**Calculated maximum shift of a host atom, density of states near the Fermi level and defect formation energy of oxygen interstitials**

The table below lists the maximum shift of a host atom, density of states near the Fermi level and defect formation energy of 11 oxygen interstitials, all calculated with PBEsol in VASP.

```
crystal   crystal structure                            defect  max. shift of a host atom (Å)  DOS within 0.4 eV of the Fermi level (states/eV per atom)  defect formation energy (eV)
ReB2               P6_3/mmc  O interstitial, cell of 55 atoms                           0.50                                                       0.20                          2.88
TaSiAs               P4/nmm  O interstitial, cell of 25 atoms                           0.39                                                       0.26                         -0.18
V2H                I4_1/amd  O interstitial, cell of 25 atoms                           0.32                                                       0.60                         -2.88
Al3Pt2                P-3m1  O interstitial, cell of 31 atoms                           0.29                                                       0.21                         -1.21
TiAl2                  Cmmm  O interstitial, cell of 37 atoms                           0.26                                                       0.49                         -2.86
WSi2                 I4/mmm  O interstitial, cell of 28 atoms                           0.25                                                       0.19                          1.90
YbSi                   Cmcm  O interstitial, cell of 33 atoms                           0.23                                                       0.34                         -4.52
Al2Pt          antifluorite  O interstitial, cell of 25 atoms                           0.22                                                       0.36                         -1.52
Mg14SiSb              P-6m2  O interstitial, cell of 33 atoms                           0.16                                                       0.35                         -4.54
Zr2Ga                I4/mcm  O interstitial, cell of 25 atoms                           0.11                                                       0.84                         -5.08
Zr                      fcc  O interstitial, cell of 28 atoms                           0.02                                                       1.30                         -5.74
```

The maximum shift of a host atom tends to follow the defect formation energy. Crystals whose defect formation energy is higher mostly show a larger maximum shift of a host atom, though not in every case. The O interstitial in WSi2 is an exception: its defect formation energy is higher than that of the O interstitial in V2H (1.90 eV against -2.88 eV), yet its maximum shift of a host atom is smaller, 0.25 Å against 0.32 Å. Of all the crystals in the table, the O interstitial in ReB2 has the largest maximum shift of a host atom, 0.50 Å, and the O interstitial in Zr the smallest, 0.02 Å. All defects considered here are neutral. Their energies refer to exchange of atoms with the pure elements.